Calculated maximum gap near the Fermi level and maximum atomic spin moment across point defects in crystals that contain tellurium

We compute the maximum gap near the Fermi level and maximum atomic spin moment of 11 point defects in crystals that contain tellurium with HSE06, using VASP 6.6.1, and collect the results in the table. The crystal structures stem from an earlier PBE relaxation.

| crystal | crystal structure | defect | max. gap near the Fermi level (eV) | max. spin moment of an atom (μB) |
|---|---|---|---|---|
| MgMnTe2 | P-4m2 | Ca-doped, cell of 32 atoms | 3.24 | 4.421 |
| MgTe | wurtzite | Br-doped, −0.5% biaxial strain in the (0001) plane, cell of 36 atoms | 2.59 | 0.021 |
| Al2TeSe | – | I-doped, sheet, cell of 36 atoms | 1.99 | 0.010 |
| BaTe | rock salt | C interstitial, cell of 33 atoms | 1.85 | 0.722 |
| Al2CdTe4 | I-4 | Pb-doped, cell of 35 atoms | 1.14 | 0.124 |
| Ga7Te10 | R32 | Ga vacancy (site 1 of 3), cell of 33 atoms | 1.04 | 0.105 |
| Ba2TeO | C2/m | Te vacancy, +0.75% biaxial strain in the (11-20) plane, cell of 35 atoms | 0.94 | 0.019 |
| BaAl4PbTe8 | P422 | Al vacancy (site 2 of 2), cell of 27 atoms | 0.89 | 0.237 |
| PtTe2 | – | Bi-doped, sheet, cell of 36 atoms | 0.74 | 0.089 |
| WTe2 | – | W-on-Te antisite, sheet, cell of 36 atoms | 0.55 | 1.110 |
| Cd3Te2Se | Imm2 | Bi-doped, cell of 30 atoms | 0.42 | 0.250 |

Across the table, the maximum gap near the Fermi level gives no clear guide to the maximum atomic spin moment. The maximum atomic spin moment ranges from 0.010 μB for I-doped Al2TeSe to 4.421 μB for Ca-doped MgMnTe2.